This data set lists the density of states near the Fermi level and volume per atom of 9 crystals that contain tungsten, all calculated with PBEsol in VASP 6.6.1.

| crystal | structure | DOS within 0.2 eV of the Fermi level (states/eV per atom) | volume per atom (Å³) |
|---|---|---|---|
| Au7W | Fm-3m | 1.17 | 16.835 |
| Nb5W3 | Cmm2 | 0.87 | 16.711 |
| TaW4Mo3 | Cmmm | 0.46 | 15.800 |
| RhW | Pmma | 0.70 | 14.454 |
| Ru3W2 | I4/mmm | 0.89 | 14.383 |
| Sr2PdWO6 | Fm-3m | 0.30 | 13.131 |
| MgW2O6 | P-31m | 0.69 | 11.118 |
| ZnCdW2O6 | R32 | 0.40 | 11.063 |
| VW4C5 | P-6m2 | 0.32 | 10.092 |

Looking at the density of states near the Fermi level and the volume per atom side by side, the two tend to rise together. Not every pair follows the trend. Ru3W2, whose density of states near the Fermi level is higher than that of TaW4Mo3 (0.89 states/eV per atom versus 0.46 states/eV per atom), has a volume per atom of 14.383 Å³, which is smaller than the 15.800 Å³ found for TaW4Mo3. If the table is split into the 3 crystals that contain oxygen and the rest, the mean density of states near the Fermi level is 0.46 states/eV per atom for the first group and 0.73 states/eV per atom for the second. The density of states near the Fermi level hardly separates RhW (0.70 states/eV per atom) from MgW2O6 (0.69 states/eV per atom), whereas the volume per atom does: 14.454 Å³ for RhW and 11.118 Å³ for MgW2O6.